Formation energy, band gap and effective hole mass for a set of crystals that contain hydrogen

For 15 crystals that contain hydrogen, the formation energy, band gap and effective hole mass were calculated with PBE+D3(BJ), using GPAW 26.7.0, and are given below.

```
crystal     structure  formation energy (eV/atom)  band gap (eV)  hole mass (mₑ)
K2CdH2Br2      P4/mmm                       −0.88            0.4             0.5
K2SrH2Br2      P4/mmm                       −1.22            3.0             1.2
K2ZnH2Br2      P4/mmm                       −0.83            0.8             0.7
TiSb2H2O6       P-3m1                       −1.21            2.4             2.4
LuCuH2F2          R3m                       −1.35            1.3             0.9
Rb3HI2         P4/mmm                       −1.14            3.2             3.5
CdPtH6           R-3m                        0.08            2.8             1.2
K2CaH2Cl2      P4/mmm                       −1.35            3.5             1.7
Cs3HI2         P4/mmm                       −1.17            3.0             2.2
ZrSb2H2O6       P-3m1                       −1.39            3.1             2.5
Na2CaH2Cl2     P4/mmm                       −1.18            2.7             1.1
ScHS2          Cmc2_1                       −1.35            1.1             0.5
LuAgH2F2          R3m                       −1.49            2.0             0.5
AgAsH4O4         P2/m                       −0.69            1.0             1.4
Na3HI2         P4/mmm                       −0.98            3.7             1.4
```

The 3 crystals that contain iodine had a mean effective hole mass of 2.4 mₑ, the others one of 1.2 mₑ. The effective hole mass tended to follow the band gap. Crystals whose band gap was larger generally showed a larger effective hole mass. The tendency did not hold for K2SrH2Br2 and TiSb2H2O6. K2SrH2Br2 had a band gap of 3.0 eV and an effective hole mass of 1.2 mₑ, while TiSb2H2O6 had 2.4 eV and 2.4 mₑ, so the larger band gap came with the smaller effective hole mass.